**Survey of crystals that contain oxygen: band gaps**

For 12 crystals that contain oxygen, the band gaps were calculated with rSCAN, using GPAW 26.7.0. The table collects the results. The structures used here come from an earlier relaxation with PBEsol. The mean atomic mass in the table follows from the formula alone and needs no calculation.

```
crystal                    band gap (eV)  mean atomic mass (u)
SnSiO4 (C222_1)                      3.6                  35.1
SiO2 (P3_121)                        6.5                  20.0
ZrTiPb2O6 (P4mm)                     2.7                  64.9
Hf3TiO8 (I-42m)                      3.8                  59.3
SrO (rock salt)                      3.8                  51.8
Lu2O3 (R-3c)                         4.6                  79.6
SrTi2PbO6 (Imm2)                     2.4                  48.7
BaSrTi2O6 (Imm2)                     2.4                  41.7
BaLa2FeO6 (R-3)                      0.0                  56.7
BaTiO3 (cubic perovskite)            2.2                  46.6
BaZrO3 (I4/mcm)                      3.8                  55.3
NaLiBi2O6 (R3)                       0.9                  54.4
```

The band gap ranges from 0.0 eV for BaLa2FeO6 to 6.5 eV for SiO2. In this table, the band gap and the mean atomic mass show no clear relation.